This table collects the mean nearest-neighbour distance and surface energy of 6 films with (001) faces that contain selenium. The values come from PET-OMat-S calculations carried out in UPET.

| crystal | crystal structure | film | mean nearest-neighbour distance (Å) | surface energy (J/m²) |
|---|---|---|---|---|
| PtSnSe(001) | P2_13 | 6.4 Å | 2.5423 | 0.33 |
| Pd4Se(001) | P-42_1c | 5.6 Å | 2.4135 | 0.90 |
| PdSbSe(001) | P2_13 | 6.3 Å | 2.5909 | 0.40 |
| MnSe2(001) | Pa-3 | 11.6 Å | 2.3907 | 0.58 |
| KFeSe2(001) | C2/c | 10.4 Å | 2.5622 | 0.37 |
| CoSe2(001) | Pa-3 | 8.8 Å | 2.3626 | 0.32 |

Pd4Se(001) shows the highest surface energy of the set, 0.90 J/m², and CoSe2(001) the lowest, 0.32 J/m². The mean nearest-neighbour distance and the surface energy show no evident connection here.